Band gap, mean nearest-neighbour distance and density across crystals that contain zinc

We calculate the band gap, mean nearest-neighbour distance and density of 12 crystals that contain zinc with PBEsol+D3(BJ), using GPAW, and collect the results below. Unlike the other columns, the mean atomic mass follows from the formula rather than from the calculations.

\begin{tabular}{lrrrrr}
\hline
crystal & structure & band gap (eV) & mean nearest-neighbour distance (Å) & density (g/cm³) & mean atomic mass (u) \\
\hline
ZnSiN2 & R3m & 0.78 & 1.774 & 4.9 & 30.37 \\
Zn2BeSeS2 & P3m1 & 2.12 & 2.239 & 4.3 & 47.14 \\
ZnCuS2 & P-4m2 & 0.00 & 2.239 & 4.6 & 48.26 \\
Li2Zn2SbP & P-4m2 & 0.28 & 2.505 & 4.8 & 49.56 \\
Zn3SeS2 & P6\_3mc & 1.67 & 2.317 & 4.8 & 56.54 \\
Zn2SeS & R3m & 1.54 & 2.326 & 5.0 & 60.45 \\
CaZn5 & P6/mmm & 0.00 & 2.615 & 6.4 & 61.16 \\
Zn2CdSeS2 & P3m1 & 1.33 & 2.342 & 5.0 & 64.38 \\
Zn4TeSe3 & P3m1 & 0.59 & 2.435 & 5.7 & 78.25 \\
Cu2ZnSnSe4 & I-4 & 0.00 & 2.397 & 5.9 & 78.38 \\
ZnPbAsP & P3m1 & 0.00 & 2.450 & 6.6 & 94.62 \\
ZnCd3Te4 & P-43m & 0.91 & 2.667 & 6.1 & 114.13 \\
\hline
\end{tabular}

ZnCd3Te4 has the largest mean nearest-neighbour distance in the table, at 2.667 Å, and ZnSiN2 the smallest, at 1.774 Å. In general, where the mean atomic mass is higher, the mean nearest-neighbour distance is larger too. The trend fails for Zn2CdSeS2 against Li2Zn2SbP: Zn2CdSeS2 leads in mean atomic mass (64.38 u against 49.56 u), but its mean nearest-neighbour distance is smaller (2.342 Å against 2.505 Å). Band gaps calculated with PBEsol+D3(BJ) usually come out smaller than measured ones.